Listed here are 18 crystals that contain copper with their mean nearest-neighbour distance, density, Fermi velocity and density of states near the Fermi level, as calculated with PBE in GPAW 26.7.0.

\begin{tabular}{lrrrrr}
\hline
crystal & structure & mean nearest-neighbour distance (Å) & density (g/cm³) & mean Fermi velocity (×10⁵ m/s) & DOS within 0.2 eV of the Fermi level (states/eV per atom) \\
\hline
MgCuSb & half-Heusler & 2.705 & 5.71 & 6.606 & 0.15 \\
CuAgIrMo & P3m1 & 2.695 & 12.59 & 5.661 & 0.49 \\
Zn2CuAu & Heusler & 2.676 & 11.01 & 13.638 & 0.25 \\
Cu3Sn & Fm-3m & 2.670 & 8.76 & 12.112 & 0.22 \\
Ti2AlCu & Pmmm & 2.663 & 5.06 & 2.999 & 1.01 \\
CuW & P4/mmm & 2.645 & 14.57 & 4.803 & 0.81 \\
Cu3Ge & Cu3Au type & 2.639 & 8.41 & 9.647 & 0.33 \\
NiCu2Sn & F-43m & 2.628 & 9.05 & 8.326 & 0.39 \\
AlCuMo2 & P4/mmm & 2.627 & 8.00 & 5.508 & 0.50 \\
Al2CuRh & Heusler & 2.604 & 6.73 & 8.395 & 0.36 \\
TiVCu2 & Pmm2 & 2.602 & 6.89 & 3.176 & 0.82 \\
CuIr & Cmmm & 2.601 & 15.47 & 4.141 & 1.00 \\
CdCu2 & I4/mmm & 2.601 & 8.92 & 11.200 & 0.29 \\
FeCu3 & Cu3Au type & 2.587 & 8.36 & 1.679 & 1.48 \\
LiCu3 & I4/mmm & 2.580 & 6.71 & 8.894 & 0.31 \\
CuPtAsI & P3m1 & 2.572 & 8.61 & 3.593 & 0.59 \\
Al2CuIr & P3m1 & 2.542 & 8.83 & 6.430 & 0.41 \\
SrCuO2 & P4/mmm & 2.146 & 5.56 & 6.531 & 0.19 \\
\hline
\end{tabular}

Of the crystals listed, FeCu3 has the highest density of states near the Fermi level, 1.48 states/eV per atom, and MgCuSb the lowest, 0.15 states/eV per atom. I see a general tendency for the density of states near the Fermi level to be lower in crystals whose Fermi velocity is higher. The density of states near the Fermi level of Cu3Ge is higher than that of SrCuO2 (0.33 states/eV per atom against 0.19 states/eV per atom), even though Cu3Ge has the higher Fermi velocity (9.647 ×10⁵ m/s against 6.531 ×10⁵ m/s).